### Table of density, Young's modulus and volume per atom for elemental crystals

I calculated the density, Young's modulus and volume per atom of 10 elemental crystals with PW91 in SIESTA, and the table below lists the results.

```
crystal        density (g/cm³)  Young's modulus (GPa)  volume per atom (Å³)
Li (bcc)                  0.58                     11                 19.91
Nb (bcc)                  8.50                     64                 18.14
Ag (fcc)                  9.91                     75                 18.07
Ti (fcc)                  4.57                     93                 17.38
Ti (P6/mmm)               4.63                    161                 17.16
Pd (P6_3/mmc)            11.53                    111                 15.33
Ir (fcc)                 21.92                    510                 14.56
Mn (bcc)                  8.33                    140                 10.95
Co (fcc)                  9.00                    263                 10.88
Ni (fcc)                  9.05                    259                 10.77
```

Ir has the highest Young's modulus in the table, 510 GPa, and Li the lowest, 11 GPa. There is a tendency for the volume per atom to be smaller in crystals whose Young's modulus is higher, but it does not hold for every pair. An exception I find is Ir, whose Young's modulus (510 GPa) is higher than that of Ni (259 GPa) while its volume per atom (14.56 Å³) is larger than that of Ni (10.77 Å³).